The minimum direct gaps of 7 crystals that contain antimony were calculated with PBEsol+D3(BJ), using Quantum ESPRESSO 7.5, and are collected in the table. Structural relaxation preceded the calculations and was carried out with PBEsol. The mean atomic mass is not a result of the calculations but follows directly from the chemical formula.

```
crystal           minimum direct gap (eV)  mean atomic mass (u)
AlGaInSb3 (Cm)                      0.247                  96.1
GaB3SbAs3 (Pmm2)                    0.286                  56.1
Al7SbAs5P (R3m)                     0.692                  51.2
B4Sb3As (I-42m)                     0.767                  60.4
MgSiSb2 (Pna2_1)                    0.962                  74.0
Al4Sb3As (I-42m)                    0.982                  68.5
KSbS2 (C2/c)                        1.453                  56.2
```

The minimum direct gap ranges from 0.247 eV for AlGaInSb3 to 1.453 eV for KSbS2. No clear relation between minimum direct gap and mean atomic mass is apparent in this table.